Calculated longitudinal speed of sound and Young's modulus of crystals that contain platinum

The table gives the longitudinal speed of sound and Young's modulus of 7 crystals that contain platinum, all of which I computed at the optB88-vdW level using SIESTA.

| crystal | longitudinal speed of sound (km/s) | Young's modulus (GPa) |
|---|---|---|
| Pt3Pb (Cu3Au type) | 3.6 | 126.07 |
| ZnAgPt2 (Pmmm) | 3.7 | 102.77 |
| Pt3Sn (Cu3Au type) | 4.0 | 159.54 |
| NaPt2 (cubic Laves) | 4.2 | 179.52 |
| CoPt3 (Cu3Au type) | 4.3 | 217.63 |
| PtSi (P4/nmm) | 4.5 | 178.40 |
| TiPt3 (Cu3Au type) | 4.7 | 278.42 |

In general, the longitudinal speed of sound is higher where the Young's modulus is higher, although the trend is not strict. Compare Pt3Pb and ZnAgPt2. The Young's modulus of Pt3Pb is higher (126.07 GPa against 102.77 GPa), but its longitudinal speed of sound is lower (3.6 km/s against 3.7 km/s), contrary to the tendency. In terms of longitudinal speed of sound, TiPt3 (4.7 km/s) and Pt3Pb (3.6 km/s) mark the two ends of the set.